# Lattice parameter a, formation energy and density for crystals of space group P-6 that contain palladium

This table holds calculated lattice parameter a, formation energy and density for 11 crystals of space group P-6 that contain palladium. The method was PBE, and the program was VASP. Mean atomic mass comes from the formula, not from the calculations. PBE usually gives volumes slightly larger than measured ones. Densities therefore come out slightly too low.

```
crystal      a (Å)  formation energy (eV/atom)  mean atomic mass (u)  density (g/cm³)
Y3Al3Ni2Pd   7.065                     -0.7060                 63.50              5.6
Y3Al3NiPd2   7.261                     -0.7750                 68.80              5.8
Ni3Pd3Si2Ge  6.232                     -0.5708                 69.35              8.8
Co3Pd3Si2Ge  6.124                     -0.4193                 69.43              8.8
Ni2Pd2SiGe   6.250                     -0.5357                 71.82              9.0
Pd3Ru3Si2Ge  6.387                     -0.3301                 83.47              9.5
Pd6Si2Ge     6.623                     -0.6471                 85.26              9.6
Pd4SiGe      6.653                     -0.6212                 87.73              9.8
Pd6SiGe2     6.682                     -0.5746                 90.21              9.9
Pd6SiGeSn    6.826                     -0.5798                 95.33             10.0
Pd3Pt3Si2Ge  6.552                     -0.6445                114.81             12.7
```

The lattice parameter a is largest for Y3Al3NiPd2 and smallest for Co3Pd3Si2Ge. The two values are 7.261 Å and 6.124 Å. In most cases, where the formation energy is higher, the lattice parameter a is smaller. Pd6SiGe2 goes against this. Its formation energy is higher than that of Pd3Pt3Si2Ge (-0.5746 eV/atom against -0.6445 eV/atom). Yet its lattice parameter a is larger (6.682 Å against 6.552 Å). One more exception concerns Pd6SiGeSn and Pd6Si2Ge. The formation energy is -0.5798 eV/atom for Pd6SiGeSn and -0.6471 eV/atom for Pd6Si2Ge, so it is higher for Pd6SiGeSn. The lattice parameter a is 6.826 Å for Pd6SiGeSn and 6.623 Å for Pd6Si2Ge. So Pd6SiGeSn has the larger lattice parameter a here as well.